Fermi velocity and density of states near the Fermi level for crystals of three elements

This table holds calculated Fermi velocity and density of states near the Fermi level for 10 crystals of three elements. The method is optB88-vdW, and the program is SIESTA. The geometries come from an earlier relaxation with PBEsol. Mean atomic mass comes from the formula, not from the calculations.

```
crystal	structure	mean atomic mass (u)	mean Fermi velocity (×10⁵ m/s)	DOS within 0.2 eV of the Fermi level (states/eV per atom)
CoPtSi	half-Heusler	94.0	5.7	0.5
Ag2AuSn	F-43m	132.9	10.4	0.2
NbWMo	Fmm2	124.2	8.1	0.5
TiMoC	P3m1	51.9	2.1	0.6
Nb2CN	P3m1	53.0	3.7	0.7
TiWC	P3m1	81.2	2.2	0.3
Ga2IrRu	Heusler	108.2	7.9	0.3
CoPtSi2	P4/mmm	77.5	5.2	0.6
MnGa2Ir	P4/mmm	96.7	5.7	0.4
CrCoCu	Imm2	58.2	2.5	0.9
```

Of all entries, Ag2AuSn has the highest Fermi velocity (10.4 ×10⁵ m/s) and TiMoC the lowest (2.1 ×10⁵ m/s). As mean atomic mass rises, Fermi velocity mostly rises too. TiWC and Nb2CN break the pattern. The mean atomic mass of TiWC is higher (81.2 u against 53.0 u), but its Fermi velocity is lower (2.2 ×10⁵ m/s against 3.7 ×10⁵ m/s). The 3 crystals that contain carbon have a mean Fermi velocity of 2.7 ×10⁵ m/s. The others average 6.5 ×10⁵ m/s.